The table below lists the electron affinity and mean nearest-neighbour distance of 19 films with (110) faces, calculated with PBEsol in GPAW 26.7.0.

```
crystal          crystal structure                     film  electron affinity (eV)  mean nearest-neighbour distance (Å)
GaBi(110)              zinc blende                    8.9 Å                    3.99                                 2.73
SiTe2(110)                   I-42d                   20.0 Å                    4.55                                 2.49
MgZnSe2(110)                 I-42d                    4.1 Å                    3.40                                 2.40
Ca2ZnN2(110)                I4/mmm                   10.0 Å                    2.64                                 2.04
SnSe(110)                rock salt                    4.2 Å                    3.67                                 2.74
LiI(110)                 rock salt                    4.3 Å                    2.13                                 2.70
LiAsSe2(110)                  C2/m                   10.8 Å                    4.61                                 2.46
GeSe2(110)                   I-42d                    8.2 Å                    4.58                                 2.30
Cs2InAgF6(110)               Fm-3m                   12.7 Å                    3.94                                 2.30
CuCl(110)              zinc blende                    9.4 Å                    4.19                                 2.26
AlAs(110)              zinc blende                   14.2 Å                    4.61                                 2.45
GaInTl2Se4(110)               P2/m                   10.2 Å                    4.85                                 2.72
BaTe(110)                rock salt                   14.7 Å                    2.71                                 3.39
NaNO2(110)                    Imm2                    8.9 Å                    3.17                                 1.55
KCl(110)                 rock salt                   13.3 Å                    1.36                                 3.06
ZnSe2(110)                    Pa-3                    8.8 Å                    4.31                                 2.43
InAs(110)                        –  11 Å, As at the surface                    4.24                                 2.62
MgGeP2(110)                  I-42d                    8.2 Å                    4.41                                 2.34
ScCuSe2(110)                 I-42d                    4.0 Å                    3.75                                 2.42
```

Among these crystals, the largest electron affinity belongs to GaInTl2Se4(110), at 4.85 eV, and the smallest to KCl(110), at 1.36 eV. Sorting the entries by electron affinity gives no recognizable pattern in the mean nearest-neighbour distance. The 3 crystals that contain arsenic have a mean electron affinity of 4.49 eV, while the others average 3.60 eV.